This page lists the exciton binding energy and refractive index at 589 nm with excitons of 10 crystals of two elements. I calculated all values with G0W0+BSE in VASP 6.6.1. The crystal structures were relaxed with HSE06+D3 before these calculations.

```
crystal  structure  binding energy of the lowest direct exciton (eV)  refractive index at 589 nm, with excitons
CO2           Pbcn                                              4.58                                      1.412
CO2         rutile                                              4.88                                      1.430
SO2           Aea2                                              4.11                                      1.516
AsCl3          R-3                                              1.80                                      1.754
CS2           Pbcn                                              2.85                                      1.764
GeBr3          R-3                                              1.54                                      1.801
Se2C          Pbcn                                              1.96                                      1.956
GeI3           R-3                                              1.13                                      2.099
HgCl2    CdI2 type                                              0.62                                      2.194
HgCl        I4/mmm                                              0.73                                      2.227
```

Of all entries, CO2 (rutile) has the largest exciton binding energy, at 4.88 eV, and HgCl2 has the smallest, at 0.62 eV. Where the exciton binding energy is larger, the refractive index at 589 nm with excitons is usually lower.

One exception is CO2 (rutile): its exciton binding energy is larger than that of CO2 (Pbcn) (4.88 eV against 4.58 eV), yet its refractive index at 589 nm with excitons is higher (1.430 against 1.412). The 3 crystals that contain oxygen have a mean exciton binding energy of 4.52 eV. The others average 1.52 eV.